**A table of minimum direct gaps for crystals of four elements**

Here we have calculated the minimum direct gaps for 7 crystals of four elements, using TASK as the method and GPAW as the program, and collected the results in a table. For these calculations we started from crystal structures that had been relaxed with r2SCAN+D3(BJ). We should keep in mind that the mean atomic mass is fixed by the formula and is therefore not a calculated result.

```
crystal	mean atomic mass (u)	minimum direct gap (eV)
ZrHf2Se3S3 (P3m1)	87	1.762
WMo3Se2S6 (Cm)	68	1.658
ScSbTe2Se (P2_1/m)	100	1.536
GeSnSe3S (P3m1)	77	1.181
Bi4Te4SeS (P2/m)	146	1.046
Ti2Sn3Se5S5 (Cm)	67	0.996
Sb4Te4SeS (P2/m)	111	0.589
```

Sorting the table by minimum direct gap leaves the values of mean atomic mass in no recognisable order, so the two appear unrelated in this set.